## Formation energy, volume per atom and band gap of crystals of three elements

This table covers 9 crystals of three elements. The columns give formation energy, volume per atom and band gap, calculated with r2SCAN+D3(BJ) using VASP.

| crystal | structure | formation energy (eV/atom) | volume per atom (Å³) | band gap (eV) |
|---|---|---|---|---|
| ZnGeCl6 | C2 | -1.1189 | 22.921 | 2.9 |
| Ge2CO2 | I-4m2 | -0.8079 | 11.704 | 2.0 |
| Ga2TeSe | Cm | -0.5299 | 27.491 | 1.4 |
| W2SeS3 | P3m1 | -0.8813 | 18.568 | 1.0 |
| CdHgS2 | P3m1 | -0.5247 | 25.451 | 0.6 |
| Hf2TeSe3 | Cm | -1.4127 | 26.718 | 0.2 |
| Zn2PF | P-6m2 | -0.9968 | 16.416 | 0.0 |
| TaTeS | P-6m2 | -0.7608 | 22.847 | 0.0 |
| Pt8Te3Se5 | Cm | -0.3435 | 20.762 | 0.0 |

No clear pattern links the volume per atom to the band gap in this set. Consider ZnGeCl6 and TaTeS. Their volume per atom is almost equal, at 22.921 Å³ and 22.847 Å³. Their band gap is not, at 2.9 eV and 0.0 eV.